**Computed distance to the site's neighbours and change in volume per atom of bismuth-doped crystals**

The table lists 11 bismuth-doped crystals. For each, it gives the distance to the site's neighbours and change in volume per atom. The values were calculated with PBEsol in VASP 6.6.1.

| crystal | crystal structure | defect | mean distance to neighbours (Å) | change in volume (%) |
|---|---|---|---|---|
| Si3Ge3N8 | C2 | Bi-doped, cell of 28 atoms | 2.1689 | 6.077 |
| Pb3SeS2 | P2/m | Bi-doped, cell of 24 atoms | 3.0802 | 1.027 |
| MnCr2S4 | spinel | Bi-doped, cell of 28 atoms | 2.5953 | 4.735 |
| ZrHfGe2O8 | I-4 | Bi-doped, cell of 24 atoms | 2.1003 | 5.598 |
| Si5SnC6 | R3 | Bi-doped, cell of 48 atoms | 2.2474 | 1.077 |
| Pb4Se3S | Pm-3m | Bi-doped, cell of 32 atoms | 2.9742 | -0.261 |
| Ge2SnSe2S | P3m1 | Bi-doped, cell of 24 atoms | 2.9362 | 2.741 |
| Zn2BeCd3S6 | P3m1 | Bi-doped, cell of 36 atoms | 2.7119 | 1.430 |
| SnSb2Te2Se2 | R-3m | Bi-doped, cell of 28 atoms | 2.9551 | 0.716 |
| NbP2O7 | Pa-3 | Bi-doped, cell of 40 atoms | 2.3256 | 0.974 |
| Cu3SbSe4 | I-42m | Bi-doped, cell of 32 atoms | 2.7389 | 0.614 |

Distance to the site's neighbours and change in volume per atom tended to move in opposite directions. A larger distance to the site's neighbours usually came with a smaller change in volume per atom. The tendency failed for Bi-doped Ge2SnSe2S and Bi-doped NbP2O7. Bi-doped Ge2SnSe2S had a larger distance to the site's neighbours (2.9362 Å against 2.3256 Å). But its change in volume per atom of 2.741 % was larger than the 0.974 % of Bi-doped NbP2O7. Among the crystals that contain selenium, 5 in all, the distance to the site's neighbours averaged 2.9369 Å. The remaining crystals averaged 2.3582 Å.